**Formation energy, elastic constant C12 and maximum zone-centre phonon frequency without LO shift of crystals of space group P-6, calculated values**

Using MACE with MACE-MPA-0, the formation energy, elastic constant C12 and maximum zone-centre phonon frequency without LO shift were calculated for 11 crystals of space group P-6, and the results are collected below.

| crystal | formation energy (eV/atom) | C12 (GPa) | max. phonon at Γ, no LO shift (cm⁻¹) |
|---|---|---|---|
| Co4AgRh | 0.248 | 116 | 215.2 |
| Mn3Cu3SbP2 | -0.075 | 63 | 294.5 |
| TaCo6SiGe | -0.108 | 193 | 297.1 |
| Ni6SiGeSn | -0.306 | 138 | 365.7 |
| Hf3Sn3P5N3 | -0.311 | 52 | 568.9 |
| Ti3Co3SiGe2 | -0.664 | 124 | 408.7 |
| Hf3Co3SiGe2 | -0.696 | 112 | 374.6 |
| Zr3Co3SiGe2 | -0.700 | 112 | 378.4 |
| Hf3Ge3N8 | -0.769 | 89 | 680.3 |
| Ti3Pt3Si2Ge | -0.879 | 104 | 377.1 |
| V3Al3N8 | -0.914 | 120 | 791.1 |

Within this set, the elastic constant C12 shows no consistent dependence on the maximum zone-centre phonon frequency without LO shift. For the 6 crystals that contain silicon, the elastic constant C12 averages 130 GPa. The remaining crystals average 88 GPa. Among the crystals listed, TaCo6SiGe has the highest elastic constant C12 (193 GPa) and Hf3Sn3P5N3 the lowest (52 GPa). With maximum zone-centre phonon frequency without LO shift values of 294.5 cm⁻¹ and 297.1 cm⁻¹, Mn3Cu3SbP2 and TaCo6SiGe are close in this respect. Their elastic constant C12, however, is 63 GPa and 193 GPa respectively.